In this section I turn to 8 films with (100) faces. Their ionisation energy, electron affinity and minimum direct gap, as listed below, come from calculations with rev-vdW-DF2 that I carried out in CP2K 2026.2. The crystal structures used here had previously been relaxed with r2SCAN.

| crystal | crystal structure | film | ionisation energy (eV) | electron affinity (eV) | minimum direct gap (eV) |
|---|---|---|---|---|---|
| AlInTl2Se4(100) | I-42m | 4.0 Å | 5.729 | 4.665 | 1.064 |
| ZrSe2(100) | Pca2_1 | 13.3 Å | 4.409 | 3.546 | 1.020 |
| In3As2P(100) | I-4m2 | 8.5 Å | 4.988 | 4.123 | 0.865 |
| SrAgSF(100) | P4/nmm | 8.1 Å | 4.058 | 3.257 | 0.800 |
| Al4GaSb5(100) | Imm2 | 8.7 Å | 4.912 | 4.130 | 0.791 |
| Ag2HgSiTe4(100) | I-42m | 15.7 Å | 5.375 | 4.700 | 0.694 |
| Sn4PbTe4Se(100) | I4/mmm | 8.8 Å | 4.573 | 4.098 | 0.530 |
| BaMgSi(100) | P4/nmm | 4.6 Å | 2.256 | 2.001 | 0.442 |

No crystal in the table exceeds Ag2HgSiTe4(100) in electron affinity (4.700 eV), and none falls below BaMgSi(100) (2.001 eV). I find that electron affinity and ionisation energy tend to rise together: where the electron affinity is larger, the ionisation energy is usually higher as well. I note an exception in Al4GaSb5(100) and In3As2P(100). Although Al4GaSb5(100) has a larger electron affinity (4.130 eV) than In3As2P(100) (4.123 eV), its ionisation energy of 4.912 eV is lower than the 4.988 eV found for In3As2P(100).